## The formation energy and volume per atom of crystals that contain silver

The values in the table were not taken from experiment but calculated with PBEsol in VASP: they gave the formation energy and volume per atom of 12 crystals that contain silver.

```
crystal,formation energy (eV/atom),volume per atom (Å³)
AlAgSe2 (P-4m2),-0.54,24.08
CuAgSi4P6 (Cm),-0.17,18.40
ErYAg6 (R-3m),-0.22,19.59
SrAl2Ag2 (I4/mmm),-0.25,21.74
Ag2H2SeO (Pm),-0.23,14.57
Ti5Ag3 (Amm2),0.00,16.41
LiAg7O4 (C2/m),-0.31,16.51
Sc4Ag3Rh (Im-3m),-0.44,18.47
Ni4Ag2Au3Sn3 (P-3m1),-0.07,15.62
AgMo3 (Cu3Au type),0.38,15.39
KNaAgI3 (Pmm2),-1.08,38.01
InAg9AuBi (Amm2),-0.01,18.03
```

The volume per atom was largest for KNaAgI3 and smallest for Ag2H2SeO, with values of 38.01 Å³ and 14.57 Å³. Crystals with a larger volume per atom mostly had a lower formation energy, though the tendency was not strict. For InAg9AuBi compared with Ag2H2SeO, the tendency was reversed. The volume per atom was 18.03 Å³ against 14.57 Å³, while the formation energy was −0.01 eV/atom against −0.23 eV/atom, so InAg9AuBi had the larger volume per atom and still the higher formation energy.